**Table of density of states near the Fermi level, volume per atom and density for crystals of three elements**

The density of states near the Fermi level, volume per atom and density shown here for 15 crystals of three elements come from PBEsol calculations run in Quantum ESPRESSO. The mean atomic mass column comes straight from the chemical formula, not from the calculations.

| crystal | mean atomic mass (u) | DOS within 0.2 eV of the Fermi level (states/eV per atom) | volume per atom (Å³) | density (g/cm³) |
|---|---|---|---|---|
| ZrCdH6 (R-3m) | 26 | 0.19 | 7.5 | 5.82 |
| TiVN2 (P4/mmm) | 32 | 0.63 | 8.9 | 5.94 |
| TiNb2C3 (Immm) | 45 | 0.33 | 10.7 | 7.00 |
| TaCrO4 (Cmmm) | 49 | 0.13 | 10.7 | 7.68 |
| VWSi4 (P4/mmm) | 58 | 0.31 | 12.9 | 7.43 |
| NiMoGe (I4mm) | 76 | 0.71 | 13.2 | 9.56 |
| TaMnSi (P-62m) | 88 | 0.60 | 13.3 | 10.98 |
| AgGeB (P6_3/mmc) | 64 | 0.15 | 14.7 | 7.19 |
| TiIrSi4 (R-3m) | 59 | 0.37 | 15.5 | 6.28 |
| ScTaP2 (P6_3/mmc) | 72 | 0.13 | 16.6 | 7.20 |
| Zr3HfSi4 (Pm) | 71 | 0.26 | 17.1 | 6.84 |
| AgAu2Sn (Pmm2) | 155 | 0.28 | 18.3 | 14.09 |
| CdAg2Sn (Pm) | 112 | 0.27 | 19.2 | 9.64 |
| Mg4As2Se (P4/mmm) | 47 | 0.42 | 22.6 | 3.42 |
| Cd2TeSe (P4/nmm) | 108 | 0.34 | 24.8 | 7.21 |

In this table, the density of states near the Fermi level and the density don't seem to be related in any clear way.